The minimum direct gap, ionisation energy and electron affinity shown for these 10 films with (010) faces are calculated values, obtained with HSE06@PBE in GPAW. Before these calculations, the crystal structures were relaxed with PBE.

```
crystal         crystal structure                     film  minimum direct gap (eV)  ionisation energy (eV)  electron affinity (eV)
AlH3(010)                    Pnnm                    3.7 Å                     4.46                    6.97                    2.54
GaAlN2(010)                Pmc2_1                    5.5 Å                     3.55                    6.58                    3.24
Ag2GeS3(010)               Cmc2_1                   10.6 Å                     2.00                    6.44                    4.44
HfPbS3(010)                  Pnma                    5.7 Å                     2.78                    6.39                    3.66
MgZnO2(010)                  C2/m                    7.6 Å                     2.50                    6.23                    3.78
Al3AsP2(010)                 Imm2                    5.9 Å                     1.34                    5.79                    4.91
Al2InAsP2(010)                  –  12 Å, As at the surface                     2.41                    5.71                    4.04
Al4SbAsP2(010)                 Cm                   10.1 Å                     1.54                    5.60                    4.28
AlGaInAs3(010)                  –  10 Å, As at the surface                     1.55                    5.33                    3.90
Zr2HfO6(010)                    –   8 Å, Hf at the surface                     3.49                    5.09                    1.60
```

Where the minimum direct gap is larger, the electron affinity is usually smaller. AlH3(010) and Zr2HfO6(010) do not fit the pattern. The minimum direct gap of AlH3(010), 4.46 eV, is larger than that of Zr2HfO6(010), 3.49 eV, but its electron affinity is larger: 2.54 eV versus 1.60 eV.